**Fermi velocity and volume per atom calculated for crystals of two elements**

A table of 10 crystals of two elements is given below, with the Fermi velocity and volume per atom of each. These quantities were computed with optB88-vdW, and VASP was used for the calculations.

```
crystal             mean Fermi velocity (×10⁵ m/s)  volume per atom (Å³)
HfN (rock salt)                               10.6                11.638
AlCu (CsCl type)                               9.3                13.409
Au3Pt (P-6m2)                                  8.9                17.389
LuAl3 (Cu3Au type)                             7.1                18.367
BaAu2 (P6/mmm)                                 6.3                28.373
SrMg3 (Fm-3m)                                  5.1                28.025
In3Rh (Cu3Au type)                             4.8                20.679
TiGe (P6_3/mmc)                                3.2                21.502
CdO (rock salt)                                2.2                13.476
Ni3Ge (Cu3Au type)                             1.4                11.425
```

If the Fermi velocity and the volume per atom of the crystals are compared, no clear pattern is found.